The table below lists the bulk moduli of 16 crystals that contain magnesium, calculated at the PBEsol level with the unnamed code. Unlike the other columns, the mean atomic mass is fixed by the formula and not calculated.

```json
[
  {"crystal": "MgB2 (AlB2 type)", "bulk modulus (GPa)": 147, "mean atomic mass (u)": 15.31},
  {"crystal": "MgCO3 (R-3c)", "bulk modulus (GPa)": 107, "mean atomic mass (u)": 16.86},
  {"crystal": "MgO (P6_3/mmc)", "bulk modulus (GPa)": 130, "mean atomic mass (u)": 20.15},
  {"crystal": "MgAl2O4 (spinel)", "bulk modulus (GPa)": 190, "mean atomic mass (u)": 20.32},
  {"crystal": "ScAlMgO4 (R3m)", "bulk modulus (GPa)": 173, "mean atomic mass (u)": 22.89},
  {"crystal": "MgS (P6_3mc)", "bulk modulus (GPa)": 58, "mean atomic mass (u)": 28.18},
  {"crystal": "MgZnO2 (R-3m)", "bulk modulus (GPa)": 172, "mean atomic mass (u)": 30.42},
  {"crystal": "MgZnO2 (P3m1)", "bulk modulus (GPa)": 130, "mean atomic mass (u)": 30.42},
  {"crystal": "SrMgF4 (Cmc2_1)", "bulk modulus (GPa)": 67, "mean atomic mass (u)": 31.32},
  {"crystal": "BaMgF4 (Cmc2_1)", "bulk modulus (GPa)": 57, "mean atomic mass (u)": 39.60},
  {"crystal": "MgCu2 (Fd-3m)", "bulk modulus (GPa)": 106, "mean atomic mass (u)": 50.47},
  {"crystal": "MgSe (P6_3mc)", "bulk modulus (GPa)": 48, "mean atomic mass (u)": 51.64},
  {"crystal": "MgSe (F-43m)", "bulk modulus (GPa)": 48, "mean atomic mass (u)": 51.64},
  {"crystal": "Mg2Sn (P6_3/mmc)", "bulk modulus (GPa)": 46, "mean atomic mass (u)": 55.77},
  {"crystal": "MgTe (P6_3/mmc)", "bulk modulus (GPa)": 50, "mean atomic mass (u)": 75.95},
  {"crystal": "Mg2Pt (I4/mcm)", "bulk modulus (GPa)": 76, "mean atomic mass (u)": 81.23}
]
```

At the top of the range for bulk modulus is MgAl2O4, with 190 GPa. At the bottom is Mg2Sn, with 46 GPa. There is a general tendency for the bulk modulus to be lower where the mean atomic mass is higher. Compare MgZnO2 (R-3m) with MgCO3: mean atomic mass 30.42 u against 16.86 u, bulk modulus 172 GPa against 107 GPa. Here the higher mean atomic mass comes with a higher bulk modulus, contrary to the tendency. Splitting the table, the 6 crystals that contain oxygen give a mean bulk modulus of 150 GPa and the others 70 GPa. The mean atomic mass hardly differs between MgO and MgAl2O4 (20.15 u, 20.32 u), whereas the bulk modulus does (130 GPa, 190 GPa).